Calculated maximum atomic spin moment and maximum shift of a host atom of 8 point defects in crystals that contain tantalum. Method PBE, program VASP.

```json
[
  {"crystal": "YTaO4", "crystal structure": "P2_1", "defect": "Y vacancy, cell of 23 atoms", "max. spin moment of an atom (μB)": 0.3, "max. shift of a host atom (Å)": 0.922},
  {"crystal": "TaInO4", "crystal structure": "P2/c", "defect": "Ta vacancy, cell of 23 atoms", "max. spin moment of an atom (μB)": 0.8, "max. shift of a host atom (Å)": 0.351},
  {"crystal": "ScTaSi2O8", "crystal structure": "I-4m2", "defect": "Ta vacancy, cell of 47 atoms", "max. spin moment of an atom (μB)": 0.3, "max. shift of a host atom (Å)": 0.325},
  {"crystal": "LaYTa2O8", "crystal structure": "P2", "defect": "Y-on-Ta antisite (site 1 of 2), cell of 24 atoms", "max. spin moment of an atom (μB)": 0.3, "max. shift of a host atom (Å)": 0.320},
  {"crystal": "Lu2TaNbO8", "crystal structure": "P2", "defect": "Lu vacancy (site 2 of 2), cell of 23 atoms", "max. spin moment of an atom (μB)": 0.4, "max. shift of a host atom (Å)": 0.311},
  {"crystal": "Li2TaNbO6", "crystal structure": "R3", "defect": "Li-on-Ta antisite, cell of 40 atoms", "max. spin moment of an atom (μB)": 0.8, "max. shift of a host atom (Å)": 0.257},
  {"crystal": "Ta3VO8", "crystal structure": "Cmmm", "defect": "O vacancy (site 1 of 3), cell of 23 atoms", "max. spin moment of an atom (μB)": 2.2, "max. shift of a host atom (Å)": 0.212},
  {"crystal": "Ta2NbVO8", "crystal structure": "Cmm2", "defect": "Nb-on-Ta antisite (site 1 of 2), cell of 24 atoms", "max. spin moment of an atom (μB)": 2.2, "max. shift of a host atom (Å)": 0.072}
]
```

On the whole, the larger the maximum atomic spin moment, the smaller the maximum shift of a host atom. For the Ta vacancy in TaInO4 the maximum atomic spin moment is larger than for the Y-on-Ta antisite in LaYTa2O8 (0.8 μB, 0.3 μB), but the maximum shift of a host atom is larger (0.351 Å, 0.320 Å).

3 crystals contain niobium. Their mean maximum shift of a host atom is 0.213 Å, that of the others 0.426 Å. The Y vacancy in YTaO4 tops the table in maximum shift of a host atom with 0.922 Å, and the Nb-on-Ta antisite in Ta2NbVO8 comes last with 0.072 Å.